The table holds longitudinal speed of sound, elastic constant C12 and elastic constant C44 for 7 crystals of space group P-4m2. The values come from MACE-MPA-0 calculations run in MACE 0.3.16.

```
crystal     longitudinal speed of sound (km/s)  C12 (GPa)  C44 (GPa)
TiNb3Co8                                  5.95      160.9      74.66
MgZn2CdTe4                                3.47       18.2      20.96
TiCo3Ru3Mo                                6.07      175.3     126.18
In4SbAsP2                                 4.06       30.7      30.00
TiAlN2                                    8.65      124.5      83.31
In2SbP                                    3.83       28.4      26.68
MoSiC2                                    6.79       45.4      58.04
```

On the whole, sorting by longitudinal speed of sound also sorts by elastic constant C44, with some departures. An exception: TiAlN2, with longitudinal speed of sound 8.65 km/s, has an elastic constant C44 of 83.31 GPa, while TiCo3Ru3Mo, with longitudinal speed of sound 6.07 km/s, has 126.18 GPa. So TiAlN2 has the higher longitudinal speed of sound, but its elastic constant C44 is lower.